Calculated density of states near the Fermi level and change in volume per atom for point defects in crystals that contain oxygen

Using VASP 6.6.1, the density of states near the Fermi level and change in volume per atom of the 10 point defects in crystals that contain oxygen collected in this table were computed with rev-vdW-DF2.

| crystal | crystal structure | defect | DOS within 0.4 eV of the Fermi level (states/eV per atom) | change in volume (%) |
|---|---|---|---|---|
| WSnO5 | Pmma | 5% H | 0.16 | 2.362 |
| VCuO4 | Imma | 25% Cr | 0.35 | -0.647 |
| CuSn3O4 | P4mm | Ag-doped, cell of 32 atoms | 0.24 | -3.058 |
| TiBrO | Pmmn | 25% Te | 0.65 | 5.742 |
| VClO | Pmmn | 12.5% Co | 0.72 | -0.761 |
| Ca3InO | Pm-3m | 16.7% Na | 0.50 | -0.183 |
| CuSn5O6 | P4mm | 16.7% N | 0.20 | -2.580 |
| CuSnO2 | P4mm | 25% Ga | 0.18 | 0.958 |
| NiO | rock salt | Sb-doped, cell of 32 atoms | 0.66 | 5.792 |
| SnO | P4/nmm | 25% N | 0.21 | -2.943 |

Across the table, the density of states near the Fermi level ranges from 0.16 states/eV per atom for WSnO5 with 5% H to 0.72 states/eV per atom for VClO with 12.5% Co. Within this set, the density of states near the Fermi level does not follow the change in volume per atom in any obvious way.